Listed here are the volume per atom and net spin moment per atom of 14 crystals of space group I4/m. Each value was computed with r2SCAN in VASP.

```
crystal	volume per atom (Å³)	net moment per atom (μB)
V4CrN5	8.8	0.28
CrHO2	9.9	0.75
Sr2NiSO6	10.7	0.20
MnHO2	10.9	1.00
La2GaRuO6	12.1	0.10
Sr2NiMoO6	12.2	0.20
Sr2NiWO6	12.3	0.20
Sr2NiTeO6	12.4	0.20
Sr2CoWO6	12.4	0.30
NiWPb2O6	12.5	0.20
CuPb2TeO6	12.9	0.10
Sr2FePbO6	13.1	0.40
NiPt4	14.6	0.50
CoPt4	14.7	0.73
```

The volume per atom does not follow the net spin moment per atom in any clear way.